What you see in the table are the density and volume per atom of 12 crystals of space group P6_3/mcm, calculated with PBE using the unnamed code. Keep in mind that the mean atomic mass comes from the formula, not from the calculations.

| crystal | density (g/cm³) | volume per atom (Å³) | mean atomic mass (u) |
|---|---|---|---|
| Mg3H | 1.8 | 17.32 | 18 |
| C | 1.8 | 11.09 | 12 |
| SiC5 | 2.2 | 11.22 | 15 |
| GaH3 | 2.5 | 11.93 | 18 |
| Al3N | 2.9 | 13.41 | 24 |
| Mg3Cd2Te3 | 4.4 | 32.08 | 85 |
| Ti3H2 | 4.4 | 10.97 | 29 |
| Ti3Al3Cu2 | 4.8 | 15.23 | 44 |
| TaP3 | 6.8 | 16.79 | 68 |
| CdSn2O3 | 6.9 | 15.89 | 66 |
| Cd3O | 7.7 | 19.04 | 88 |
| TaW2Ge3 | 13.0 | 16.32 | 128 |

If you sort by mean atomic mass, the density tends to climb along with it. It is a tendency, not a strict rule. Mg3Cd2Te3 and CdSn2O3 go against the trend. Mg3Cd2Te3 has the higher mean atomic mass of the two (85 u versus 66 u), but its density of 4.4 g/cm³ is lower than the 6.9 g/cm³ we get for CdSn2O3. The volume per atom of Mg3Cd2Te3 is 32.08 Å³, against 15.89 Å³ for CdSn2O3. That is why Mg3Cd2Te3 is less dense even though its atoms are heavier, since density is mean atomic mass divided by volume per atom.